I calculated the formation energy, lattice parameter a and band gap of 9 crystals of space group F-43m that contain oxygen with PBEsol in Quantum ESPRESSO, and the table below lists the results.

| crystal | formation energy (eV/atom) | a (Å) | band gap (eV) |
|---|---|---|---|
| SrLaTiAlO6 | -3.331 | 7.660 | 2.9 |
| Al4CoCuO8 | -2.372 | 8.088 | 0.0 |
| SnSiO4 | -2.024 | 8.132 | 3.0 |
| BaSrHfSnO6 | -2.894 | 8.220 | 4.0 |
| ZnFe5O8 | -1.314 | 8.345 | 0.0 |
| Li6PIO5 | -2.167 | 8.391 | 5.3 |
| HgSO4 | -0.927 | 8.426 | 1.6 |
| CaSO4 | -2.195 | 8.463 | 5.2 |
| Ag4WMoO8 | -1.178 | 9.245 | 1.6 |

Where the lattice parameter a is larger, the formation energy tends to be higher too, with some exceptions. CaSO4 does not fit this: its lattice parameter a is larger than that of ZnFe5O8 (8.463 Å against 8.345 Å), yet its formation energy is lower (-2.195 eV/atom against -1.314 eV/atom). Li6PIO5 and HgSO4 have nearly the same lattice parameter a (8.391 Å and 8.426 Å), but clearly different values of formation energy: -2.167 eV/atom and -0.927 eV/atom.